The following data cover 8 indium-doped crystals. For each crystal they give the density of states near the Fermi level and distance to the site's neighbours, calculated with rVV10 in the unnamed code.

| crystal | crystal structure | defect | DOS within 0.4 eV of the Fermi level (states/eV per atom) | mean distance to neighbours (Å) |
|---|---|---|---|---|
| NbS2 | P6_3/mmc | In-doped, cell of 24 atoms | 0.636 | 2.64 |
| TiTe2 | CdI2 type | In-doped, cell of 27 atoms | 0.578 | 2.98 |
| TaS2 | R-3m | In-doped, cell of 24 atoms | 0.443 | 2.60 |
| GaGe2SbTe5 | P3m1 | In-doped, cell of 36 atoms | 0.395 | 3.10 |
| TiSe2 | R-3m | In-doped, cell of 36 atoms | 0.294 | 2.78 |
| CuSnO2 | P4mm | In-doped, cell of 32 atoms | 0.272 | 2.23 |
| CdSnTeSe | R3m | In-doped, cell of 28 atoms | 0.220 | 3.14 |
| CuSn3O4 | P4mm | In-doped, cell of 32 atoms | 0.186 | 2.27 |

The distance to the site's neighbours varies without a clear dependence on the density of states near the Fermi level. At 3.14 Å, the distance to the site's neighbours of In-doped CdSnTeSe is the largest in the set. At 2.23 Å, that of In-doped CuSnO2 is the smallest.